Listed below are 10 crystals that contain selenium with their band gaps, as obtained from LDA calculations in GPAW. The geometries are those obtained from an earlier relaxation with r2SCAN+D3(BJ). The mean atomic mass listed in the table follows from the formula of each crystal rather than from the computed results.

| crystal | mean atomic mass (u) | band gap (eV) |
|---|---|---|
| Ga2TeSe (P3m1) | 87 | 0.40 |
| SnSeS (Pc) | 77 | 1.17 |
| Pt3Te5Se (R3) | 145 | 0.00 |
| GaIn3Se3S (Pm) | 85 | 0.35 |
| TiPt3Se7S (Pm) | 101 | 0.00 |
| Al2SeS (P-6m2) | 41 | 1.20 |
| TaSe2 (R-3m) | 113 | 0.00 |
| Sn3Se2S4 (Cm) | 71 | 0.72 |
| TiTeSe2 (Pm) | 83 | 0.00 |
| Nb2WMoSe4S4 (Pm) | 76 | 0.00 |

The 6 crystals that contain sulfur have a mean band gap of 0.57 eV, the remaining ones a mean of 0.10 eV. In general, a larger band gap goes with a lower mean atomic mass in this table, although the relation does not hold for every pair. An exception to this tendency is Ga2TeSe: its band gap is larger than that of Nb2WMoSe4S4 (0.40 eV against 0.00 eV), yet its mean atomic mass is higher (87 u against 76 u).